15 crystals of space group P-62m were calculated with r2SCAN in the unnamed code. The table gives their density and mean nearest-neighbour distance. The column of mean atomic mass was taken from the formulas, not computed.

```
crystal	density (g/cm³)	mean nearest-neighbour distance (Å)	mean atomic mass (u)
AlAu5	16.5	2.836	168.64
TiReSi	10.2	2.504	87.39
ZrHfSn	9.5	2.916	129.47
NbPdSi	8.3	2.511	75.80
ZrVRu	8.0	2.594	81.08
YAgSn	7.4	2.948	105.16
Sn	7.3	3.219	118.71
ZrO	6.9	2.184	53.61
ZrTiGe	6.5	2.697	70.57
YAgSi	6.2	2.778	74.95
TiO	5.2	2.008	31.93
CaAgP	5.0	2.757	59.64
Sr2H3Se6N	4.2	1.891	55.51
Si	3.3	2.602	28.09
K4GeCS6	2.1	2.347	36.12
```

A higher mean atomic mass tends to go with a larger mean nearest-neighbour distance in this set. Counterexample: TiReSi, mean atomic mass 87.39 u, mean nearest-neighbour distance 2.504 Å, against CaAgP, mean atomic mass 59.64 u, mean nearest-neighbour distance 2.757 Å. The mean atomic mass is higher for TiReSi, the mean nearest-neighbour distance smaller. Sn has the largest mean nearest-neighbour distance in the table, 3.219 Å, and Sr2H3Se6N the smallest, 1.891 Å.